### Density of states near the Fermi level and work function in films that contain zirconium

The table below lists the density of states near the Fermi level and work function of 9 films that contain zirconium. I calculated all values with HSE06 in the unnamed code. The atomic positions and cells had been relaxed with r2SCAN before I ran these calculations.

| crystal | crystal structure | film | DOS within 0.2 eV of the Fermi level (states/eV per atom) | work function (eV) |
|---|---|---|---|---|
| ZrCoBC(100) | P4/nmm | 6.7 Å | 0.3 | 4.21 |
| ZrB2(10-11) | P6/mmm | 6.5 Å | 0.2 | 4.01 |
| Zr2WSi2(100) | P4/mbm | 6.7 Å | 0.7 | 3.88 |
| ZrHfSn(10-10) | P-62m | 13.3 Å | 0.5 | 3.84 |
| Zr6GeBi2(10-10) | P-62m | 13.2 Å | 0.6 | 3.73 |
| Zr2Sb(100) | I4/mmm | 8.2 Å | 0.8 | 3.70 |
| Zr3Ti3SiGe2(10-10) | P-62m | 6.1 Å | 0.8 | 3.50 |
| Zr3NbC2N2(11-20) | R-3m | 8.1 Å | 0.3 | 2.83 |
| YZrN2(11-20) | R-3m | 13.2 Å | 0.3 | 2.13 |

Here the work function and the density of states near the Fermi level appear to go their own ways.